Calculated values of net spin moments per atom for crystals that contain boron

The table lists the net spin moments per atom of 8 crystals that contain boron, which we calculate with r2SCAN in VASP. Before these calculations, PBE+U relaxes all crystal structures. Unlike the other columns, the mean atomic mass follows directly from the formula.

| crystal | structure | net moment per atom (μB) | mean atomic mass (u) |
|---|---|---|---|
| MnAgBO3 | C2/c | 0.0 | 37 |
| SrCrB3O7 | Cmme | 0.2 | 24 |
| Cd3Ni3B4O12 | R3 | 0.1 | 34 |
| SrCo2B2O6 | I-42m | 0.0 | 29 |
| VBO3 | R-3c | 0.4 | 22 |
| YNi3B4O12 | R32 | 0.1 | 25 |
| AlFe3B6O15 | R3 | 0.2 | 20 |
| MgMnB3O7 | Cmme | 0.3 | 19 |

Crystals with a higher mean atomic mass mostly have a smaller net spin moment per atom. The tendency does not hold for Cd3Ni3B4O12 and SrCo2B2O6. Although Cd3Ni3B4O12 has the higher mean atomic mass of the two, 34 u against 29 u, its net spin moment per atom of 0.1 μB is larger than the 0.0 μB of SrCo2B2O6.

Calculations of this kind do not show whether all of these crystals can be made, and some exist only on paper.